For 10 crystals of space group R3m that contain carbon, the lattice parameter a and formation energy given here were calculated with LDA, using Quantum ESPRESSO. Whether each of these crystals can actually be made is not decided by such calculations, and some exist only on paper.

| crystal | a (Å) | formation energy (eV/atom) |
|---|---|---|
| VBiC2 | 3.318 | 0.98 |
| NbBiC2 | 3.437 | 0.85 |
| TaBiC2 | 3.426 | 0.77 |
| ZrHfAl4C5 | 3.297 | -0.44 |
| ZrNbC | 3.190 | -0.56 |
| TiNbC | 3.073 | -0.60 |
| HfVCN | 3.055 | -1.25 |
| HfNbCN | 3.147 | -1.37 |
| HfTaCN | 3.143 | -1.37 |
| ZrHfCN | 3.221 | -1.64 |

Taken as a whole, the table shows a tendency for the formation energy to be higher in crystals whose lattice parameter a is larger. For ZrHfCN (lattice parameter a 3.221 Å, formation energy -1.64 eV/atom) and TiNbC (lattice parameter a 3.073 Å, formation energy -0.60 eV/atom), the tendency fails: the larger lattice parameter a belongs to ZrHfCN, yet its formation energy is lower. For VBiC2 3.318 Å, NbBiC2 3.437 Å, TaBiC2 3.426 Å, where a single element moves down its group, the lattice parameter a goes up at some steps and down at others. NbBiC2 shows the largest lattice parameter a in the table (3.437 Å), while the smallest belongs to HfVCN (3.055 Å).